Calculated values (vdW-DF-cx, VASP) of the volume per atom and density for 8 crystals that contain oxygen follow. The mean atomic mass is not a calculated result. It follows from the formula.

```
crystal  structure  mean atomic mass (u)  volume per atom (Å³)  density (g/cm³)
RhO2      fluorite                  45.0                  9.56              7.8
NiO      rock salt                  37.3                  8.79              7.1
CoO        WC type                  37.5                  9.00              6.9
SnO2        rutile                  50.2                 12.26              6.8
FeO      rock salt                  35.9                  9.66              6.2
BaO2        I4/mmm                  56.4                 16.59              5.7
Ca3PbO       Pm-3m                  68.7                 22.24              5.1
SiO2        P6_422                  20.0                 13.88              2.4
```

Volume per atom and density tend to move in opposite directions in this table. Compare RhO2 with NiO: volume per atom 9.56 Å³ against 8.79 Å³, density 7.8 g/cm³ against 7.1 g/cm³. The volume per atom of RhO2 is larger, yet its density is higher. RhO2 is denser than NiO although its volume per atom is larger. The reason is that its atoms are heavier on average: 45.0 u against 37.3 u. The largest volume per atom in the table belongs to Ca3PbO (22.24 Å³), the smallest to NiO (8.79 Å³).